## Defect formation energy, maximum shift of a host atom and outward shift of the neighbours for a set of point defects in crystals that contain selenium

The table below gives the defect formation energy, maximum shift of a host atom and outward shift of the neighbours of 18 point defects in crystals that contain selenium. All values were calculated with SevenNet-l3i5 in SevenNet.

<table>
<tr><th>crystal</th><th>crystal structure</th><th>defect</th><th>defect formation energy (eV)</th><th>max. shift of a host atom (Å)</th><th>mean outward shift of neighbours (Å)</th></tr>
<tr><td>SrSe2</td><td>I4/mcm</td><td>Se vacancy, cell of 23 atoms</td><td>0.7</td><td>1.020</td><td>-1.020</td></tr>
<tr><td>MgZn3CdSe5</td><td>Imm2</td><td>Se vacancy (site 2 of 5), cell of 29 atoms</td><td>3.6</td><td>1.001</td><td>-0.185</td></tr>
<tr><td>AlGa5Se3S3</td><td>–</td><td>Se-on-Ga antisite (next to 1 Al, 2 S and 1 Se), sheet, cell of 36 atoms</td><td>1.5</td><td>0.900</td><td>0.223</td></tr>
<tr><td>Ta4GaSe8</td><td>F-43m</td><td>Se vacancy (4-fold site), cell of 25 atoms</td><td>2.6</td><td>0.894</td><td>-0.108</td></tr>
<tr><td>In2CdSe4</td><td>P-42m</td><td>Se vacancy, cell of 27 atoms</td><td>2.0</td><td>0.555</td><td>-0.101</td></tr>
<tr><td>Ba3Se2S</td><td>P-6m2</td><td>Ba vacancy (site 2 of 4), cell of 35 atoms</td><td>4.7</td><td>0.466</td><td>0.152</td></tr>
<tr><td>InAgSe2O8</td><td>C2/m</td><td>O vacancy (site 3 of 3), cell of 35 atoms</td><td>0.9</td><td>0.464</td><td>-0.187</td></tr>
<tr><td>TaNb3Se8</td><td>P2/m</td><td>Se vacancy (site 2 of 4), cell of 23 atoms</td><td>2.5</td><td>0.403</td><td>0.367</td></tr>
<tr><td>GeSe2</td><td>–</td><td>Se vacancy, sheet, cell of 35 atoms</td><td>-0.2</td><td>0.324</td><td>0.324</td></tr>
<tr><td>Sb2Te2Se</td><td>–</td><td>Se vacancy, sheet, cell of 34 atoms</td><td>0.6</td><td>0.243</td><td>0.209</td></tr>
<tr><td>Zn3Hg2Se5</td><td>Imm2</td><td>Zn-on-Hg antisite, cell of 30 atoms</td><td>-1.0</td><td>0.182</td><td>-0.175</td></tr>
<tr><td>Bi2SeO2</td><td>I4/mmm</td><td>Bi vacancy, cell of 24 atoms</td><td>3.6</td><td>0.178</td><td>0.172</td></tr>
<tr><td>Pb5Se2S3</td><td>R-3m</td><td>Pb vacancy (site 3 of 3), cell of 29 atoms</td><td>1.4</td><td>0.164</td><td>0.161</td></tr>
<tr><td>WTeSe</td><td>–</td><td>W vacancy, sheet, cell of 35 atoms</td><td>1.5</td><td>0.137</td><td>-0.068</td></tr>
<tr><td>ThGeSe</td><td>I4/mmm</td><td>Se vacancy, cell of 29 atoms</td><td>3.1</td><td>0.128</td><td>0.050</td></tr>
<tr><td>Mg2Zn3CdSe6</td><td>P3m1</td><td>Mg vacancy (site 1 of 2), cell of 35 atoms</td><td>4.5</td><td>0.109</td><td>-0.096</td></tr>
<tr><td>ZnCdSeS</td><td>P3m1</td><td>Se-on-S antisite (next to 4 Zn), cell of 32 atoms</td><td>0.0</td><td>0.095</td><td>0.082</td></tr>
<tr><td>Zr2As3Se</td><td>P4mm</td><td>Zr vacancy (next to 8 As and 1 Se), cell of 23 atoms</td><td>3.5</td><td>0.095</td><td>-0.053</td></tr>
</table>

Sorting the crystals by outward shift of the neighbours does not bring the defect formation energy into any recognisable order. With an outward shift of the neighbours of -0.185 Å for the Se vacancy in MgZn3CdSe5 and -0.187 Å for the O vacancy in InAgSe2O8, the two are almost equal in outward shift of the neighbours. Their defect formation energy, however, differs clearly: 3.6 eV against 0.9 eV. The highest defect formation energy in the table belongs to the Ba vacancy in Ba3Se2S, at 4.7 eV. The lowest belongs to the Zn-on-Hg antisite in Zn3Hg2Se5, at -1.0 eV.